## Distance to the site's neighbours, density of states near the Fermi level and change in volume per atom of point defects in crystals that contain palladium

The table lists the distance to the site's neighbours, density of states near the Fermi level and change in volume per atom of 7 point defects in crystals that contain palladium, all calculated with r2SCAN in the unnamed plane-wave code.

```
crystal   crystal structure                      defect  mean distance to neighbours (Å)  DOS within 0.4 eV of the Fermi level (states/eV per atom)  change in volume (%)
V2AuPdS4              P-3m1  Ta-doped, cell of 32 atoms                             2.41                                                        0.4                   1.7
GaNiPdAs             Pmn2_1  Pt-doped, cell of 32 atoms                             2.68                                                        0.3                   0.2
AlPd                  P2_13  Sn-doped, cell of 32 atoms                             2.69                                                        0.2                   1.7
TiPd3              P6_3/mmc                    2.78% Au                             2.78                                                        0.5                   0.4
V3Pd                  Pm-3n                    4.17% Mo                             2.80                                                        1.3                   0.6
Sr2InPd2               C2/c  Hg-doped, cell of 30 atoms                             2.85                                                        0.4                  −0.4
LaInPd2            P6_3/mmc  Lu-doped, cell of 32 atoms                             3.02                                                        0.5                  −1.6
```

As a rule, the crystals with the larger change in volume per atom show the smaller distance to the site's neighbours. Compare V3Pd with 4.17% Mo with Pt-doped GaNiPdAs: the change in volume per atom of V3Pd with 4.17% Mo, 0.6 %, exceeds that of Pt-doped GaNiPdAs, 0.2 %, yet the distance to the site's neighbours of V3Pd with 4.17% Mo, 2.80 Å, is larger than the 2.68 Å of Pt-doped GaNiPdAs.